### Crystals that contain germanium: density, elastic constant C33 and shear modulus

This table gives the density, elastic constant C33 and shear modulus of 7 crystals that contain germanium. The figures were calculated, using PET-OMAD-S within UPET.

| crystal | structure | density (g/cm³) | C33 (GPa) | shear modulus (GPa) |
|---|---|---|---|---|
| Zr2Si4Ge3C3 | P3m1 | 4.36 | 143 | 27.4 |
| Si5Ge2Sn3 | R3m | 4.37 | 117 | 21.4 |
| Ga13Ge2 | R-3m | 4.99 | 53 | 18.3 |
| MgGeSe3 | R-3 | 5.00 | 84 | 22.0 |
| Ge3Sn3N8 | P-6 | 5.77 | 266 | 50.8 |
| HfGeTe | P4/nmm | 10.08 | 141 | 57.0 |
| W2Ge | I4/mmm | 16.09 | 365 | 83.0 |

There is a tendency, rather than a strict rule, for a higher elastic constant C33 to accompany a higher shear modulus. The trend does not hold for Zr2Si4Ge3C3 and HfGeTe. Although the elastic constant C33 of Zr2Si4Ge3C3 is higher (143 GPa against 141 GPa), its shear modulus of 27.4 GPa is lower than the 57.0 GPa of HfGeTe. The shear modulus ranges from 18.3 GPa for Ga13Ge2 up to 83.0 GPa for W2Ge.